For 8 crystals of space group I4_1/amd that contain silicon, the elastic constant C11, shear modulus and Debye temperature were calculated with PET-OMAD-S using UPET, and the results are collected below.

<table>
<tr><th>crystal</th><th>C11 (GPa)</th><th>shear modulus (GPa)</th><th>elastic Debye temperature (K)</th></tr>
<tr><td>ZrSiO4</td><td>389.83</td><td>99</td><td>692.9</td></tr>
<tr><td>SnSiO4</td><td>364.18</td><td>91</td><td>615.8</td></tr>
<tr><td>HfSiO4</td><td>418.21</td><td>108</td><td>591.3</td></tr>
<tr><td>Si</td><td>160.15</td><td>46</td><td>521.6</td></tr>
<tr><td>CaSi2</td><td>104.48</td><td>40</td><td>470.1</td></tr>
<tr><td>SrSi2</td><td>84.50</td><td>38</td><td>380.4</td></tr>
<tr><td>SiGe2</td><td>137.01</td><td>43</td><td>369.6</td></tr>
<tr><td>SiSn2</td><td>117.89</td><td>24</td><td>229.7</td></tr>
</table>

As a rule, the shear modulus and the Debye temperature go up together here, though not in every case. It does not hold for HfSiO4 and ZrSiO4. Here the crystal with the higher shear modulus, HfSiO4 (108 GPa against 99 GPa), is also the one whose Debye temperature is lower (591.3 K against 692.9 K).

Of all the crystals listed, ZrSiO4 comes out with the highest Debye temperature (692.9 K), while SiSn2 has the lowest (229.7 K). For the 3 crystals that contain oxygen, the mean Debye temperature is 633.3 K, while the other crystals average 394.3 K.